## Effective hole mass, effective electron mass and band gap of crystals that contain silver

We calculated the effective hole mass, effective electron mass and band gap of 12 crystals that contain silver with LAK. The calculations were run in VASP. The results are in the table. The structures used here come from an earlier relaxation with r2SCAN. We did not calculate the mean atomic mass. It comes directly from the formula of each crystal.

```
crystal     structure  hole mass (mₑ)  electron mass (mₑ)  mean atomic mass (u)  band gap (eV)
Nb8Ag2O21        C2/m             2.7               1.737                 41.77          2.108
AgNbO3           R-3c             1.7               0.470                 49.75          1.699
TaNbAg2O6         R32             1.8               0.510                 58.56          2.007
TaNbAg2O6         R-3             1.8               0.497                 58.56          2.029
In2CoAg3O6       C2/m             1.0               0.422                 59.01          1.372
AlAgSeS           R3m             0.5               0.180                 61.47          0.390
SrAgSCl        P4/nmm             1.1               0.359                 65.75          1.976
TaAgO3           R-3c             1.9               0.499                 67.36          2.481
AgHgAsS3           Cc             1.1               0.654                 79.93          1.676
Rb2AgSbBr6      Fm-3m             0.3               0.290                 88.00          1.280
K4AgAuBi2        C2/m             1.3               0.225                109.90          1.129
TlAg3Se2         C2/m             0.4               0.390                114.32          0.909
```

Nb8Ag2O21 has the largest effective electron mass in the table, at 1.737 mₑ. AlAgSeS has the smallest effective electron mass, at 0.180 mₑ. Crystals with a larger band gap mostly have a larger effective electron mass as well. This is a trend, not a strict rule. An exception is TaNbAg2O6 (R-3). Its band gap is larger than that of AgHgAsS3, at 2.029 eV against 1.676 eV. Its effective electron mass is smaller, though, at 0.497 mₑ against 0.654 mₑ. The 4 crystals that contain niobium have a mean effective electron mass of 0.803 mₑ. For the rest, the mean is 0.377 mₑ.